This memo reports density, formation energy and volume per atom for 11 crystals of space group Cmmm. All values come from LDA calculations in VASP.

| crystal | density (g/cm³) | formation energy (eV/atom) | volume per atom (Å³) |
|---|---|---|---|
| Sc7BN8 | 4.4 | −1.7893 | 10.38 |
| Sc7AlN8 | 4.4 | −2.1895 | 10.61 |
| Sc7GaN8 | 4.8 | −2.0510 | 10.73 |
| Sc7InN8 | 5.1 | −2.0160 | 11.09 |
| Cr3MoO12 | 3.9 | −1.7532 | 11.80 |
| Zr4CN3 | 7.3 | −1.9079 | 11.86 |
| ZrTi2N | 5.8 | −1.2265 | 14.36 |
| NbRe5 | 19.0 | 0.1418 | 14.92 |
| NbW5 | 17.8 | −0.0531 | 15.74 |
| In3Ni2Pd | 9.1 | −0.3223 | 17.33 |
| VCoTe4 | 7.5 | −0.1142 | 22.87 |

NbRe5 has the highest density in the table, at 19.0 g/cm³, and Cr3MoO12 the lowest, at 3.9 g/cm³. The density and the volume per atom mostly increase together across the table. Compare NbRe5 and VCoTe4. The density of NbRe5 is higher, 19.0 g/cm³ against 7.5 g/cm³, yet its volume per atom of 14.92 Å³ is smaller than the 22.87 Å³ of VCoTe4. We compute density as mean atomic mass over volume per atom. For mass in u and volume in Å³, the factor 1.6605 converts the result to g/cm³. For the 6 crystals that contain nitrogen, the density averages 5.3 g/cm³. The rest average 11.5 g/cm³.